# Crystals that contain boron: effective electron mass and minimum direct gap

I calculated the effective electron mass and minimum direct gap of 13 crystals that contain boron with rev-vdW-DF2, using VASP 6.6.1, and the values are collected in the table below. Unlike the other columns, the mean atomic mass needs no calculation. The formula determines it.

| crystal | electron mass (mₑ) | mean atomic mass (u) | minimum direct gap (eV) |
|---|---|---|---|
| BN (R3m) | 0.505 | 12 | 4.67 |
| AlB3N4 (Pm) | 0.668 | 14 | 3.59 |
| Al3B3PN5 (P3m1) | 0.109 | 18 | 0.36 |
| Sc2B3N5 (Fmm2) | 0.426 | 19 | 1.40 |
| InB5N6 (Cm) | 0.640 | 21 | 2.82 |
| Sc3AlB2N6 (Amm2) | 0.412 | 22 | 0.64 |
| GaBN2 (Aem2) | 0.535 | 27 | 3.17 |
| AlGa2BN4 (P3m1) | 0.293 | 29 | 2.52 |
| B2SbN3 (P6_3/mcm) | 0.275 | 31 | 0.58 |
| AlBAsN (R3m) | 0.354 | 32 | 0.63 |
| YGaBN3 (Cmcm) | 0.494 | 35 | 0.61 |
| BAs (P-6m2) | 0.337 | 43 | 0.67 |
| GaBAsP (R3m) | 0.310 | 47 | 1.11 |

BN comes out on top in minimum direct gap at 4.67 eV, while Al3B3PN5 sits at the bottom with 0.36 eV. There is a loose tendency for crystals with a larger effective electron mass to have a larger minimum direct gap too. One case that goes against this is YGaBN3 and AlGa2BN4: YGaBN3 has the larger effective electron mass of the two (0.494 mₑ against 0.293 mₑ), yet its minimum direct gap of 0.61 eV is smaller than the 2.52 eV of AlGa2BN4.